This table gives calculated formation energy and mean nearest-neighbour distance for 8 crystals that contain silver. All values come from mBEEF calculations that we run in VASP 6.6.1.

| crystal | structure | formation energy (eV/atom) | mean nearest-neighbour distance (Å) |
|---|---|---|---|
| In2AgAu2 | P-3m1 | -0.270 | 2.76 |
| Al5Ag | Pmmm | -0.029 | 2.82 |
| GaAg2BSe4 | I-4 | -0.288 | 2.27 |
| GaAg2BS4 | I-4 | -0.445 | 2.14 |
| ScAgO2 | R-3m | -2.530 | 2.09 |
| AlAgS2 | P6_3/mmc | -0.849 | 2.37 |
| BeAg2GeS4 | I-4 | -0.510 | 2.24 |
| InAgSe2 | R-3m | -0.325 | 2.81 |

At 2.82 Å, the mean nearest-neighbour distance of Al5Ag is the largest mean nearest-neighbour distance in the table. The smallest mean nearest-neighbour distance belongs to ScAgO2, with 2.09 Å. Crystals with a higher formation energy tend to have a larger mean nearest-neighbour distance as well. The trend breaks for GaAg2BS4 and AlAgS2. Although the formation energy of GaAg2BS4 is higher (-0.445 eV/atom, compared with -0.849 eV/atom for AlAgS2), the mean nearest-neighbour distance of GaAg2BS4 is smaller (2.14 Å, compared with 2.37 Å).